# Values of minimum direct gap and ionisation energy for films that contain silicon

Listed here are the minimum direct gap and ionisation energy of 13 films that contain silicon. Each value was computed with PBEsol in CP2K 2026.2. The crystal structures used here were relaxed beforehand with r2SCAN.

| crystal | crystal structure | film | minimum direct gap (eV) | ionisation energy (eV) |
|---|---|---|---|---|
| Si3Sn(11-20) | P3m1 | 4.0 Å, H-capped | 3.136 | 5.505 |
| Si3Ge2(001) | C2/m | 16.1 Å, H-capped | 0.948 | 4.706 |
| ZnSi2SnO6(001) | C2/c | 7.7 Å | 2.863 | 6.214 |
| HfSi2C3(110) | Cmc2_1 | 5.0 Å | 1.079 | 3.646 |
| SiO2(001) | C2/c | 13.7 Å | 1.994 | 6.800 |
| Sr2HfSiO6(110) | Fm-3m | 10.9 Å | 1.419 | 5.286 |
| HfSiC2(11-20) | R3m | 9.9 Å | 0.944 | 3.753 |
| SiGe2(001) | C2/c | 9.7 Å, H-capped | 0.898 | 4.129 |
| Li2SiO3(110) | Cmc2_1 | 14.0 Å | 4.411 | 5.750 |
| Ge2SiN4(010) | P2_1/m | 7.6 Å | 0.950 | 5.872 |
| Si5Sn(11-20) | P3m1 | 8.0 Å, H-capped | 1.158 | 4.645 |
| SiGeO4(001) | P-42_1m | 5.6 Å | 3.108 | 8.229 |
| SiSn(0001) | P-6m2 | 13.9 Å, H-capped | 0.278 | 4.338 |

Most pairs of crystals follow one pattern. The one with the larger minimum direct gap also has the higher ionisation energy. This does not hold for Si3Sn(11-20) and SiO2(001). Si3Sn(11-20) has the larger minimum direct gap of the two, 3.136 eV against 1.994 eV. Its ionisation energy of 5.505 eV is lower than the 6.800 eV of SiO2(001). HfSiC2(11-20) and Ge2SiN4(010) nearly match in minimum direct gap, at 0.944 eV and 0.950 eV. They differ clearly in ionisation energy, at 3.753 eV and 5.872 eV.